Calculations with PBE+D3, carried out in PySCF 2.15.1, provide the band gaps of the 13 crystals of two elements listed in the table below. The calculations were performed on crystal structures that had first been relaxed with PBEsol. Unlike the other columns, the mean atomic mass is not calculated but is determined by the formula alone.

```
crystal,mean atomic mass (u),band gap (eV)
Sn3N4 (P31c),58.9,0.465
SnO2 (rutile),50.2,0.786
Sn3N4 (P6_3),58.9,0.272
Si3N4 (P6_3/m),20.0,4.207
GeO2 (rutile),34.9,1.476
SiO2 (P3_221),20.0,6.911
Sn3N4 (Fd-3m),58.9,0.608
SiO2 (P6_222),20.0,6.828
RbBr (CsCl type),82.7,4.178
Ge3N4 (Fd-3m),39.1,2.148
ZnS (zinc blende),48.7,2.174
KC (Immm),25.6,3.126
Si3N4 (Fd-3m),20.0,3.366
```

The largest band gap in the table belongs to SiO2 (P3_221), at 6.911 eV, while the smallest is that of Sn3N4 (P6_3), at 0.272 eV. In most cases, a larger band gap is accompanied by a lower mean atomic mass.

Compared with GeO2, RbBr has the larger band gap (4.178 eV against 1.476 eV) and nevertheless the higher mean atomic mass (82.7 u against 34.9 u), contrary to the tendency. In the sequence Si3N4 (Fd-3m) 3.366 eV, Ge3N4 2.148 eV, Sn3N4 (Fd-3m) 0.608 eV, where only one element changes down a group, each step brings a fall in the band gap.